## Calculated change in volume per atom and distance to the site's neighbours of point defects in crystals that contain cobalt

Here are the change in volume per atom and distance to the site's neighbours of 13 point defects in crystals that contain cobalt, as obtained from MACE-MPA-0 calculations with MACE.

\begin{tabular}{lrrrr}
\hline
crystal & crystal structure & defect & change in volume (\%) & mean distance to neighbours (Å) \\
\hline
CoPdO2 & R-3m & Al-doped, cell of 28 atoms & 0.1 & 1.9140 \\
CoCO3 & R-3c & Ni-doped, cell of 40 atoms & -1.0 & 2.1038 \\
Co3S4 & Fd-3m & 8.33\% Ni & 0.6 & 2.1726 \\
MnCo2Ge & Heusler & Re-doped, cell of 32 atoms & 0.8 & 2.4651 \\
CoSe2 & Pa-3 & 6.25\% Cl & 0.0 & 2.5392 \\
Co3Ni4Cu3 & P3m1 & 8.33\% Pd & 1.7 & 2.5506 \\
Co3Ir & P6\_3/mmc & Cu-doped, cell of 24 atoms & -0.8 & 2.5510 \\
Ti2MnCo & Heusler & W-doped, cell of 32 atoms & 0.1 & 2.5607 \\
CoPtSiGe & Pmc2\_1 & Fe-doped, cell of 32 atoms & 0.2 & 2.5767 \\
LaCo2Ge2 & I4/mmm & 25\% Bi & 7.0 & 2.6028 \\
Co2NiPt & P3m1 & 25\% Fe & -2.5 & 2.6287 \\
Hf4Co7Ge6 & Im-3m & 12.5\% Nb & -0.7 & 2.7692 \\
La3Co4Sn13 & Pm-3n & In-doped, cell of 40 atoms & -0.2 & 3.3027 \\
\hline
\end{tabular}

There is no clear trend between the distance to the site's neighbours and the change in volume per atom here.